# Calculated band gap and effective hole mass for crystals that contain tin

The data set contains 9 crystals that contain tin. For each, the band gap and effective hole mass were calculated with r2SCAN+D3(BJ), using VASP. Before the present calculations, each structure was relaxed with PBE+D3(BJ).

\begin{tabular}{lrr}
\hline
crystal & band gap (eV) & hole mass (mₑ) \\
\hline
CuSn3O4 (Fmm2) & 0.798 & 1.18 \\
SnPb3I8 (P2/m) & 2.334 & 1.14 \\
Mg2SnBr6 (C2/m) & 2.927 & 0.98 \\
MgSn3O4 (P4mm) & 1.121 & 0.97 \\
CdSn3O4 (P4mm) & 0.412 & 0.92 \\
SnSeS (P1) & 0.991 & 0.66 \\
GeSnSe3S (Cm) & 0.384 & 0.64 \\
ZnSn3O4 (Pmm2) & 0.703 & 0.63 \\
SiSnSe2S2 (Pm) & 0.400 & 0.59 \\
\hline
\end{tabular}

A larger effective hole mass goes, for most of the crystals, with a larger band gap. The tendency does not hold for CuSn3O4 and Mg2SnBr6. Although the effective hole mass of CuSn3O4 is larger (1.18 mₑ compared with 0.98 mₑ), its band gap, 0.798 eV, is smaller than that of Mg2SnBr6, 2.927 eV. The band gap ranges from 0.384 eV for GeSnSe3S to 2.927 eV for Mg2SnBr6. Mg2SnBr6 and MgSn3O4 differ little in the effective hole mass, at 0.98 mₑ and 0.97 mₑ, but their band gap, 2.927 eV and 1.121 eV, is distinctly different. Averaged over the 3 crystals that contain sulfur, the band gap is 0.592 eV, while the remaining crystals average 1.383 eV.